The table lists 11 point defects in crystals that contain lead with their change in volume per atom, distance to the site's neighbours and density of states near the Fermi level. All values were calculated with PBEsol in VASP.

| crystal | crystal structure | defect | change in volume (%) | mean distance to neighbours (Å) | DOS within 0.4 eV of the Fermi level (states/eV per atom) |
|---|---|---|---|---|---|
| Zr5Pb3 | P6_3/mcm | Sn-doped, cell of 32 atoms | −0.30 | 3.08 | 0.71 |
| Rh3Pb2Se2 | R-3m | As-doped, cell of 28 atoms | −1.26 | 2.64 | 0.51 |
| PdPb2 | I4/mcm | 25% Pt | 0.23 | 2.95 | 0.46 |
| Mg5Pb | P-62m | Sn-doped, cell of 36 atoms | 0.15 | 3.22 | 0.43 |
| Li3Pb | Fm-3m | Bi-doped, cell of 32 atoms | 0.21 | 2.86 | 0.32 |
| NbPbO3 | cubic perovskite | 25% In | −0.35 | 2.89 | 0.29 |
| GeSnPb2 | R3m | 25% Sb | 3.24 | 2.97 | 0.27 |
| SiSn2Pb | Pmm2 | 25% In | −1.80 | 2.71 | 0.20 |
| SiGePbC | R3m | 14.3% N | 0.71 | 1.79 | 0.15 |
| Si5Pb | P3m1 | Al-doped, cell of 24 atoms | −2.15 | 2.41 | 0.12 |
| Ag5Pb2O6 | P-31m | 16.7% In | −1.50 | 2.19 | 0.09 |

Crystals with a higher density of states near the Fermi level tend to have a larger distance to the site's neighbours as well. The rule is not strict. Not every pair follows this. As-doped Rh3Pb2Se2 has a density of states near the Fermi level of 0.51 states/eV per atom, and GeSnPb2 with 25% Sb one of 0.27 states/eV per atom. The distance to the site's neighbours of As-doped Rh3Pb2Se2 is smaller, however, at 2.64 Å compared with 2.97 Å. Among these crystals, the density of states near the Fermi level of Sn-doped Zr5Pb3 is highest, namely 0.71 states/eV per atom. That of Ag5Pb2O6 with 16.7% In is lowest, namely 0.09 states/eV per atom.